Using r2SCAN as implemented in VASP, we computed the volume per atom, transverse speed of sound and elastic constant C44 of 9 crystals of the Cu3Au type that contain indium, and the table shows them side by side.

<table>
<tr><th>crystal</th><th>volume per atom (Å³)</th><th>transverse speed of sound (km/s)</th><th>C44 (GPa)</th></tr>
<tr><td>InCu3</td><td>13.86</td><td>2.10</td><td>71</td></tr>
<tr><td>InPd3</td><td>16.06</td><td>1.96</td><td>69</td></tr>
<tr><td>InPt3</td><td>16.22</td><td>2.00</td><td>90</td></tr>
<tr><td>InAu3</td><td>18.43</td><td>0.95</td><td>17</td></tr>
<tr><td>ScIn3</td><td>22.74</td><td>1.86</td><td>23</td></tr>
<tr><td>YIn3</td><td>24.61</td><td>1.96</td><td>28</td></tr>
<tr><td>CaIn3</td><td>25.79</td><td>1.94</td><td>26</td></tr>
<tr><td>BaIn3</td><td>31.16</td><td>1.85</td><td>25</td></tr>
<tr><td>La3In</td><td>32.72</td><td>1.66</td><td>22</td></tr>
</table>

A higher transverse speed of sound generally goes with a smaller volume per atom here, although individual crystals may not follow it. The rule does not hold for every pair. CaIn3 has a higher transverse speed of sound than InAu3 (1.94 km/s against 0.95 km/s), yet a larger volume per atom (25.79 Å³ against 18.43 Å³). InPd3 and CaIn3 have nearly the same transverse speed of sound, 1.96 km/s and 1.94 km/s, yet their volumes per atom differ clearly: 16.06 Å³ against 25.79 Å³.